Using VASP with PBEsol, the substitution energy and maximum gap near the Fermi level were calculated for 16 gallium-doped crystals, and the results are gathered in the table.

| crystal | crystal structure | defect | substitution energy (eV) | max. gap near the Fermi level (eV) |
|---|---|---|---|---|
| Al2TeC | R3m | Ga-doped, cell of 64 atoms | 0.428 | 0.4 |
| Al5In2Sb6As | Cm | Ga-doped, cell of 28 atoms | 0.011 | 0.5 |
| MgCd3Te4 | R3m | Ga-doped, cell of 32 atoms | 0.924 | 0.6 |
| Cs2ReCl6 | Fm-3m | Ga-doped, cell of 36 atoms | -1.358 | 0.8 |
| Al2In5P7 | R3m | Ga-doped, cell of 42 atoms | 0.404 | 1.0 |
| Al5In3P8 | Cm | Ga-doped, cell of 32 atoms | 0.386 | 1.4 |
| Si2CO2 | – | Ga-doped, sheet, cell of 20 atoms | 3.091 | 1.6 |
| GeO2 | P4_2/mnm | Ga-doped, cell of 24 atoms | 1.293 | 1.8 |
| ZnCN2 | I-42d | Ga-doped, cell of 48 atoms | 1.583 | 2.3 |
| MgZnO2 | R-3m | Ga-doped, cell of 28 atoms | 1.181 | 2.3 |
| Si2GeN4 | Pm | Ga-doped, cell of 28 atoms | 1.046 | 3.6 |
| HfGeO4 | I4_1/a | Ga-doped, cell of 24 atoms | 1.626 | 4.2 |
| Al2O3 | C2/m | Ga-doped, cell of 30 atoms | 3.022 | 4.2 |
| SiGeO4 | I-4 | Ga-doped, cell of 30 atoms | 2.295 | 4.5 |
| ZrHfSi2O8 | I-4m2 | Ga-doped, cell of 36 atoms | 5.995 | 4.7 |
| SiO2 | P1 | Ga-doped, cell of 24 atoms | 5.815 | 5.3 |

The substitution energy spans from -1.358 eV for Ga-doped Cs2ReCl6 up to 5.995 eV for Ga-doped ZrHfSi2O8. There is a general trend for the maximum gap near the Fermi level to be larger where the substitution energy is higher. Ga-doped Si2CO2 does not fit this tendency: its substitution energy is higher than that of Ga-doped Si2GeN4 (3.091 eV against 1.046 eV), yet its maximum gap near the Fermi level is smaller (1.6 eV against 3.6 eV). Of the crystals in the table, 5 contain silicon. Their mean substitution energy is 3.648 eV, against 0.864 eV for the others.

The energies below are for neutral defects, where atoms are exchanged with the pure elements.